### Values of effective electron mass and transverse speed of sound for a set of crystals of two elements

Here are 12 crystals of two elements with their effective electron mass and transverse speed of sound, calculated with WC using GPAW. As for the mean atomic mass, that is taken from the formula rather than calculated.

```
crystal              electron mass (mₑ)  transverse speed of sound (km/s)  mean atomic mass (u)
SiSn (zinc blende)                0.130                              2.91                    73
InP (zinc blende)                 0.044                              2.61                    73
SiGe (zinc blende)                0.265                              3.78                    50
GaP (wurtzite)                    0.174                              3.50                    50
TiC (zinc blende)                 0.511                              2.99                    30
AlP (wurtzite)                    0.318                              4.33                    29
AlP (zinc blende)                 0.316                              4.41                    29
Na3P (ReO3 type)                  0.166                              2.54                    25
BP (wurtzite)                     0.342                              7.40                    21
BP (zinc blende)                  0.308                              7.39                    21
Mg2C (antifluorite)               0.258                              5.73                    20
Be2C (antifluorite)               0.297                              9.68                    10
```

Of all the crystals here, Be2C has the highest transverse speed of sound (9.68 km/s) and Na3P the lowest (2.54 km/s). On the whole, the mean atomic mass falls as the transverse speed of sound rises in this table. Compare SiGe with Na3P. The transverse speed of sound of SiGe is higher (3.78 km/s against 2.54 km/s), and still its mean atomic mass of 50 u is higher than that of Na3P, which is 25 u. Down the group, the transverse speed of sound decreases step by step: BP (wurtzite) 7.40 km/s, AlP (wurtzite) 4.33 km/s, GaP 3.50 km/s.